### Defect formation energy and maximum shift of a host atom for a set of magnesium interstitials

The table lists the defect formation energy and maximum shift of a host atom of 10 magnesium interstitials, calculated with r2SCAN in the unnamed code.

```
crystal,crystal structure,defect,defect formation energy (eV),max. shift of a host atom (Å)
MgMnCr4Se8,F-43m,"Mg interstitial, cell of 29 atoms",0.2,1.9
Mg2SiSnN4,Pc,"Mg interstitial, cell of 33 atoms",3.5,1.8
MgO,wurtzite,"Mg interstitial, cell of 37 atoms",11.4,0.8
Mg2Zn3O5,R3m,"Mg interstitial, cell of 31 atoms",0.8,0.8
Mg3Sn,P6_3/mmc,"Mg interstitial, cell of 25 atoms",1.9,0.8
MgPbTeSe,R3m,"Mg interstitial, cell of 29 atoms",1.7,0.5
Ba2MgP2,Ibam,"Mg interstitial, cell of 31 atoms",1.9,0.5
MgS,rock salt,"Mg interstitial, cell of 55 atoms",5.8,0.4
MgCd3Se4,R-3m,"Mg interstitial, cell of 33 atoms",0.5,0.4
MgRuSn4,I4/mcm,"Mg interstitial, cell of 25 atoms",2.7,0.3
```

The maximum shift of a host atom is largest for the Mg interstitial in MgMnCr4Se8 (1.9 Å) and smallest for the Mg interstitial in MgRuSn4 (0.3 Å). The values show no clear connection between defect formation energy and maximum shift of a host atom. Here the defects carry no charge, and the energies are calculated for atoms exchanged with the pure elements.